# Lattice parameter a, density and density of states near the Fermi level of crystals of space group I4mm that contain nitrogen

For 14 crystals of space group I4mm that contain nitrogen I calculated the lattice parameter a, density and density of states near the Fermi level with PBEsol in Quantum ESPRESSO. The results are in the table that follows.

\begin{tabular}{lrrr}
\hline
crystal & a (Å) & density (g/cm³) & DOS within 0.2 eV of the Fermi level (states/eV per atom) \\
\hline
ZrHfSiN3 & 3.0986 & 8.893 & 0.134 \\
ZrHfAlN3 & 3.1168 & 8.738 & 0.190 \\
ZrHfTiN3 & 3.1401 & 9.084 & 0.338 \\
Ti2TaC2N & 3.0608 & 8.618 & 0.339 \\
ZrHfCrN3 & 3.1464 & 9.269 & 0.342 \\
HfTiCrN3 & 3.0518 & 8.921 & 0.362 \\
HfTiNbN3 & 3.0945 & 9.510 & 0.368 \\
Ti2VC2N & 2.9663 & 5.497 & 0.423 \\
ZrHfMoN3 & 3.1451 & 10.180 & 0.450 \\
ZrHfVN3 & 3.1215 & 9.313 & 0.511 \\
Ti2Nb2VN5 & 3.0127 & 6.903 & 0.511 \\
HfTiVN3 & 3.0330 & 8.921 & 0.512 \\
ZrCr2CN2 & 3.0351 & 6.612 & 0.514 \\
ZrTi2N2O & 3.0918 & 6.197 & 0.517 \\
\hline
\end{tabular}

Of all entries, ZrHfCrN3 shows the largest lattice parameter a (3.1464 Å), while Ti2VC2N shows the smallest lattice parameter a (2.9663 Å). Crystals with a higher density tend to have a larger lattice parameter a as well, though not in every case.

An example against the trend: HfTiVN3 has a higher density than ZrTi2N2O, 8.921 g/cm³ compared with 6.197 g/cm³, and still a smaller lattice parameter a, 3.0330 Å compared with 3.0918 Å. HfTiNbN3 and ZrHfTiN3 do not follow the tendency either. With 9.510 g/cm³ against 9.084 g/cm³, HfTiNbN3 has the higher density, but its lattice parameter a is smaller, at 3.0945 Å compared with 3.1401 Å for ZrHfTiN3. The 8 crystals that contain zirconium have a mean lattice parameter a of 3.1119 Å. For the others the mean is 3.0365 Å.